Band gaps across crystals that contain oxygen

We calculate the band gaps of 15 crystals that contain oxygen with PBE, running GPAW with local orbitals, and collect the results in this table. The formula alone fixes the mean atomic mass, so this column is not a calculated result.

| crystal | mean atomic mass (u) | band gap (eV) |
|---|---|---|
| HfTaO4 (P-4m2) | 70.6 | 0.0 |
| SiGeCO6 (P2) | 23.2 | 4.2 |
| HfSi2SnO8 (C2) | 40.1 | 3.4 |
| TiSnPb2O6 (P4mm) | 67.7 | 1.0 |
| TiO2 (I4_1/amd) | 26.6 | 2.0 |
| TaSnPb2O6 (P4/mmm) | 81.0 | 0.0 |
| TiSiO4 (P2) | 23.3 | 3.7 |
| Y2SiGeO7 (Cm) | 35.5 | 4.4 |
| MgSnO2 (Pm) | 43.8 | 1.7 |
| Ba2ZrTiO6 (Amm2) | 51.0 | 2.7 |
| ZrTiPb2O6 (Pmm2) | 64.9 | 2.3 |
| HfO2 (Pbca) | 70.2 | 3.9 |
| Sn3CO8 (P3m1) | 41.3 | 0.0 |
| HfWO4 (Cmmm) | 71.1 | 0.0 |
| CaHfAl2O6 (Imm2) | 36.9 | 4.1 |

The data show a tendency for the mean atomic mass to fall as the band gap rises, so crystals with a larger band gap mostly show a lower mean atomic mass. HfO2 and TiO2 run against this tendency: HfO2 has the larger band gap (3.9 eV against 2.0 eV), yet its mean atomic mass is higher (70.2 u against 26.6 u). The tendency likewise fails for ZrTiPb2O6 and Sn3CO8. With 2.3 eV, the band gap of ZrTiPb2O6 is larger than the 0.0 eV of Sn3CO8, while the mean atomic mass of ZrTiPb2O6 is higher, at 64.9 u against 41.3 u.